# Calculated mean nearest-neighbour distance, density and formation energy of crystals of four elements

The table that follows gathers 12 crystals of four elements together with their mean nearest-neighbour distance, density and formation energy. The values are not measured but calculated, with PBE as implemented in VASP. The mean atomic mass is derived from the formula of each crystal and not from the calculations.

| crystal | structure | mean nearest-neighbour distance (Å) | density (g/cm³) | mean atomic mass (u) | formation energy (eV/atom) |
|---|---|---|---|---|---|
| Li12IBr2Cl9 | C2/m | 2.58 | 2.57 | 28.7 | -1.7398 |
| VMn2BiO7 | Cm | 1.86 | 5.78 | 43.8 | -1.7651 |
| CaPdSO | Pmmm | 2.30 | 4.54 | 48.6 | -1.1468 |
| BaSrSb4O12 | P2/m | 2.09 | 5.28 | 50.2 | -1.9134 |
| GdTiSO2 | P4/mmm | 2.21 | 6.01 | 53.8 | -2.4381 |
| Ba2ZrNbO6 | P4/mmm | 2.25 | 6.29 | 55.5 | -3.0554 |
| MgGeSbP | R3m | 2.56 | 3.77 | 62.4 | 0.0661 |
| TiPbSO2 | Amm2 | 2.13 | 6.48 | 63.8 | -1.7684 |
| MoTeBr2N2 | P-6m2 | 2.37 | 6.07 | 68.6 | 0.2940 |
| AlGa2InSb4 | P3m1 | 2.72 | 5.04 | 96.0 | -0.1223 |
| Ge4BiSb3Te10 | Pm | 2.87 | 6.01 | 118.9 | -0.0892 |
| Fe3Ni2AgPt6 | C2/m | 2.65 | 15.11 | 130.3 | -0.1287 |

On the whole, crystals with a higher formation energy also have a larger mean nearest-neighbour distance, although the rule is not without exceptions. Consider VMn2BiO7 and Ba2ZrNbO6. The formation energy is -1.7651 eV/atom for VMn2BiO7 and -3.0554 eV/atom for Ba2ZrNbO6, so VMn2BiO7 has the higher formation energy. Its mean nearest-neighbour distance, however, is smaller: 1.86 Å, as against 2.25 Å. I find Li12IBr2Cl9 and VMn2BiO7 almost equal in formation energy (-1.7398 eV/atom and -1.7651 eV/atom), yet far apart in mean nearest-neighbour distance (2.58 Å and 1.86 Å).